### Computed volume per atom and maximum atomic spin moment for a set of crystals of three elements

The 11 crystals of three elements considered here were each calculated with PBEsol, using VASP, and their volume per atom and maximum atomic spin moment are collected in the table.

| crystal | structure | volume per atom (Å³) | max. spin moment of an atom (μB) |
|---|---|---|---|
| SrCeH6 | R-3m | 9.93 | 0.15 |
| Fe2PdRu | P4/mmm | 13.00 | 2.79 |
| V2ZnO4 | I4_1/amd | 10.25 | 1.54 |
| CoSb2O6 | P4_2/mnm | 11.31 | 2.58 |
| Mn2FeSn | Ama2 | 13.14 | 1.77 |
| Hg2Re2O7 | Fd-3m | 12.66 | 0.39 |
| CaNi2O4 | I4_1/a | 10.63 | 0.66 |
| MnCoBi | Pnma | 16.79 | 3.36 |
| FeNi2Au | R-3m | 12.60 | 2.71 |
| Mn3CoNi8 | Pmmm | 10.71 | 3.08 |
| GdScSi4 | I-4m2 | 17.88 | 6.73 |

The data suggest a general tendency: where the maximum atomic spin moment is larger, the volume per atom is usually larger too. One departure from the trend concerns Mn3CoNi8 and Mn2FeSn. With 3.08 μB against 1.77 μB, Mn3CoNi8 has the larger maximum atomic spin moment, but its volume per atom (10.71 Å³) is smaller than that of Mn2FeSn (13.14 Å³). The comparison of V2ZnO4 with Hg2Re2O7 gives a further exception. With 1.54 μB, the maximum atomic spin moment of V2ZnO4 is larger than the 0.39 μB of Hg2Re2O7, whereas the volume per atom of V2ZnO4, at 10.25 Å³, is smaller than that of Hg2Re2O7, at 12.66 Å³. With a volume per atom of 17.88 Å³, GdScSi4 stands at the top of the set. SrCeH6 stands at the bottom, with 9.93 Å³.